# Crystals that contain nitrogen: calculated band gaps

The band gaps of 14 crystals that contain nitrogen are listed below. They were computed with ABINIT, using PBE+D3. The structures used here come from an earlier relaxation with PBEsol. The mean atomic mass is not a result of the calculations. It follows from the formula.

```
crystal       structure  mean atomic mass (u)  band gap (eV)
ZnGeN2             P3m1                 41.51           0.00
K6NCl3            Fm-3m                 35.49           0.00
K6Br3N            Fm-3m                 48.83           0.00
Sn3N4             I-43d                 58.88           0.36
Ga2InN3           I-4m2                 49.38           0.75
AlIn2N3           P-3m1                 49.77           0.94
ZnGeN2           P2_1/c                 41.51           1.63
ZnGeN2           Pna2_1                 41.51           1.83
Si2Ge3SnN8           Pm                 36.06           2.22
GaAlN2            P-4m2                 31.18           2.87
AlN         zinc blende                 20.49           3.32
SiGeN2O              Cm                 28.95           3.60
SiGeN2O            P2_1                 28.95           3.84
Si3N4             I-43d                 20.04           4.13
```

- The mean atomic mass is almost equal for K6NCl3 (35.49 u) and Si2Ge3SnN8 (36.06 u). The band gap, however, is 0.00 eV for K6NCl3 and 2.22 eV for Si2Ge3SnN8.
- The table shows an inverse link. A higher mean atomic mass mostly comes with a smaller band gap.
- AlIn2N3 does not fit the pattern when set beside ZnGeN2 (P3m1). Its mean atomic mass is higher (49.77 u against 41.51 u). Its band gap is larger (0.94 eV against 0.00 eV).